## Band gap, electron affinity and ionisation energy of films that contain silicon

Below are band gap, electron affinity and ionisation energy of 6 films that contain silicon. All values were calculated with revTPSS in VASP. Before these runs, each structure was relaxed with PBE.

```
crystal	crystal structure	film	band gap (eV)	electron affinity (eV)	ionisation energy (eV)
SiGe(110)	zinc blende	9.9 Å, H-capped	1.083	3.5	4.61
Si3Ge(001)	Cmcm	7.8 Å, H-capped	1.229	3.5	4.77
Si5Ge(11-20)	P3m1	7.8 Å, H-capped	1.226	3.6	4.79
Si3Sn(10-10)	P-3m1	14.0 Å, H-capped	0.192	4.0	4.24
SiGeO4(110)	C222_1	15.2 Å	4.150	4.2	8.31
SiO2(100)	P4_12_12	12.7 Å	2.493	4.8	7.28
```

Band gap is largest for SiGeO4(110) (4.150 eV) and smallest for Si3Sn(10-10) (0.192 eV). Crystals with a larger band gap mostly have a higher ionisation energy, with some exceptions. Si3Ge(001) and Si5Ge(11-20) go against this: Si3Ge(001) has the larger band gap (1.229 eV against 1.226 eV) but the lower ionisation energy (4.77 eV against 4.79 eV).